**Table of elastic constant C44, density, lattice parameter a and Poisson's ratio: crystals with the cubic perovskite structure that contain oxygen**

Listed below are 10 crystals with the cubic perovskite structure that contain oxygen with their elastic constant C44, density, lattice parameter a and Poisson's ratio. All values were calculated with PET-OMat-S, using UPET.

| crystal | C44 (GPa) | density (g/cm³) | a (Å) | Poisson's ratio |
|---|---|---|---|---|
| BaZrO3 | 85 | 6.05 | 4.2347 | 0.243 |
| HfPbO3 | 72 | 10.05 | 4.1529 | 0.276 |
| BaNbO3 | 72 | 6.45 | 4.1521 | 0.277 |
| BaRuO3 | 77 | 7.16 | 4.0501 | 0.298 |
| KTaO3 | 97 | 6.82 | 4.0267 | 0.231 |
| NaTaO3 | 77 | 6.64 | 3.9795 | 0.262 |
| YVO3 | 50 | 5.30 | 3.8898 | 0.347 |
| NdNiO3 | 80 | 7.47 | 3.8207 | 0.260 |
| ScAlO3 | 122 | 4.11 | 3.6454 | 0.246 |
| VAlO3 | 78 | 4.33 | 3.6409 | 0.296 |

Broadly, as the Poisson's ratio rises here, the elastic constant C44 falls. Not every pair follows the tendency. BaRuO3 has a higher Poisson's ratio than HfPbO3 (0.298 and 0.276), but its elastic constant C44 is higher (77 GPa and 72 GPa). The Poisson's ratio hardly differs between BaZrO3 and ScAlO3, 0.243 and 0.246. Their elastic constant C44 does: 85 GPa and 122 GPa.